Table of electron affinity and surface energy for films with (11-20) faces that contain carbon

Below you will find 10 films with (11-20) faces that contain carbon, each with its electron affinity and surface energy as calculated in GPAW with LDA.

| crystal | crystal structure | film | electron affinity (eV) | surface energy (J/m²) |
|---|---|---|---|---|
| NaCNO(11-20) | R3m | 5.2 Å | 1.78 | 0.3 |
| Si2GeC(11-20) | P3m1 | 3.4 Å | 4.45 | 0.6 |
| Ge3C(11-20) | P3m1 | 8.9 Å | 4.61 | 0.6 |
| GeSn2C(11-20) | R3m | 3.9 Å | 4.27 | 0.6 |
| Si3Ge2C(11-20) | P3m1 | 3.6 Å | 4.57 | 0.7 |
| Si2Ge2SnC(11-20) | P3m1 | 3.8 Å | 4.52 | 1.0 |
| Al2CO(11-20) | P-6m2 | 6.9 Å | 3.13 | 1.4 |
| Y3C2Br(11-20) | P-3m1 | 7.2 Å | 2.44 | 1.6 |
| HfSiC2(11-20) | P3m1 | 5.0 Å | 3.48 | 2.0 |
| MoSiC2(11-20) | P6_3mc | 6.1 Å | 5.00 | 2.2 |

In this table the surface energy and the electron affinity show no clear relation to each other. Averaged over the 5 crystals that contain germanium, the surface energy is 0.7 J/m². For the remaining crystals the mean is 1.5 J/m². Of the crystals in the table, MoSiC2(11-20) has the highest surface energy (2.2 J/m²) and NaCNO(11-20) the lowest surface energy (0.3 J/m²).